I ran r2SCAN calculations in VASP 6.6.1 for 9 sheets that contain tin, and the table below gives the electron affinity, ionisation energy and minimum direct gap that came out of them. I should add that the structures used here had already been relaxed with rev-vdW-DF2.

```
crystal,form,electron affinity (eV),ionisation energy (eV),minimum direct gap (eV)
PtSnP2Se6,2 layers,4.612,5.6,0.957
SnSb2Te4,single layer,4.159,5.0,0.854
GeSnSb4Te8,single layer,4.125,4.8,0.879
GeSnS3,2 layers,3.933,5.7,1.787
CdSnP2S6,3 layers,3.894,5.7,1.924
SnSe,3 layers,3.554,4.5,1.179
SnO,4 layers,3.265,5.2,2.457
Sn2SeS,single layer,3.165,4.6,1.543
HfSnO3,2 layers,2.365,5.3,3.784
```

The minimum direct gap and the electron affinity broadly run against each other here, so that a larger minimum direct gap usually comes with a smaller electron affinity. GeSnS3 and SnSe go against the trend. With a minimum direct gap of 1.787 eV, GeSnS3 lies above SnSe at 1.179 eV, while its electron affinity is larger, at 3.933 eV against 3.554 eV.